# A table of work function, surface energy and mean nearest-neighbour distance for films with (001) faces

In this example we consider 9 films with (001) faces. For each of them the work function, surface energy and mean nearest-neighbour distance were calculated at the r2SCAN level using the unnamed plane-wave code, and the results are collected in the following table.

| crystal | crystal structure | film | work function (eV) | surface energy (J/m²) | mean nearest-neighbour distance (Å) |
|---|---|---|---|---|---|
| HfTa2C3(001) | Immm | 14.4 Å | 4.16 | 3.86 | 2.21 |
| NiSi(001) | Pnma | 5.5 Å | 4.32 | 2.02 | 2.23 |
| CoIrSiGe(001) | P2_1 | 14.1 Å | 4.73 | 1.45 | 2.33 |
| Al(001) | fcc | 6.1 Å | 4.45 | 1.11 | 2.82 |
| Al2Co(001) | I4/mmm | 8.3 Å | 3.20 | 1.83 | 2.47 |
| Au2Pd(001) | I4/mmm | 12.1 Å | 5.12 | 1.15 | 2.80 |
| BaPt4Si4(001) | I4/m | 4.6 Å | 4.85 | 1.07 | 2.49 |
| YbTe(001) | rock salt | 12.5 Å | 2.91 | 0.42 | 3.10 |
| WMo(001) | Imma | 9.0 Å | 4.76 | 3.30 | 2.66 |

Knowing the mean nearest-neighbour distance of a crystal in this table does not allow a reliable guess at its work function. A similar mean nearest-neighbour distance does not imply a similar work function, as Al2Co(001) (2.47 Å, 3.20 eV) and BaPt4Si4(001) (2.49 Å, 4.85 eV) show. Of the crystals in the table, Au2Pd(001) has the largest work function, 5.12 eV, and YbTe(001) has the smallest, 2.91 eV.